Listed are 8 hydrogen interstitials in crystals that contain oxygen with their maximum shift of a host atom, defect formation energy and maximum gap near the Fermi level, as calculated with PBEsol in the unnamed plane-wave code.

| crystal | crystal structure | defect | max. shift of a host atom (Å) | defect formation energy (eV) | max. gap near the Fermi level (eV) |
|---|---|---|---|---|---|
| Si2N2O | Cmc2_1 | H interstitial, cell of 41 atoms | 0.1 | 2.427 | 2.843 |
| GeSnO4 | P2/c | H interstitial, cell of 25 atoms | 0.2 | 1.133 | 1.523 |
| ZrHfGeSnO8 | I-4 | H interstitial, cell of 25 atoms | 0.2 | 2.706 | 1.154 |
| AlGaO3 | R32 | H interstitial, cell of 41 atoms | 0.2 | 3.197 | 3.905 |
| Sr4SnO6 | R-3c | H interstitial, cell of 45 atoms | 0.3 | 1.510 | 3.018 |
| WO3 | P4/ncc | H interstitial, cell of 33 atoms | 0.4 | -0.630 | 1.143 |
| Cu3AgO2 | R-3m | H interstitial, cell of 25 atoms | 0.4 | 0.554 | 0.554 |
| MgZnCdO3 | Cm | H interstitial, cell of 37 atoms | 0.4 | 0.481 | 0.698 |

The largest maximum gap near the Fermi level, 3.905 eV, belongs to the H interstitial in AlGaO3, the smallest, 0.554 eV, to the H interstitial in Cu3AgO2. Maximum gap near the Fermi level and defect formation energy tend to rise together, a larger maximum gap near the Fermi level mostly going with a higher defect formation energy.

The tendency does not hold for the H interstitial in Sr4SnO6 and the H interstitial in ZrHfGeSnO8: the maximum gap near the Fermi level of the H interstitial in Sr4SnO6 is larger (3.018 eV against 1.154 eV), while its defect formation energy is lower (1.510 eV against 2.706 eV). The H interstitial in WO3 and the H interstitial in Cu3AgO2 also depart from the tendency: the H interstitial in WO3 has the larger maximum gap near the Fermi level (1.143 eV against 0.554 eV), yet its defect formation energy is lower (-0.630 eV against 0.554 eV). The maximum gap near the Fermi level of the H interstitial in ZrHfGeSnO8 (1.154 eV) is close to that of the H interstitial in WO3 (1.143 eV), while the defect formation energy is 2.706 eV and -0.630 eV respectively. All defects are neutral. Their energies are given for atoms exchanged with the pure elements.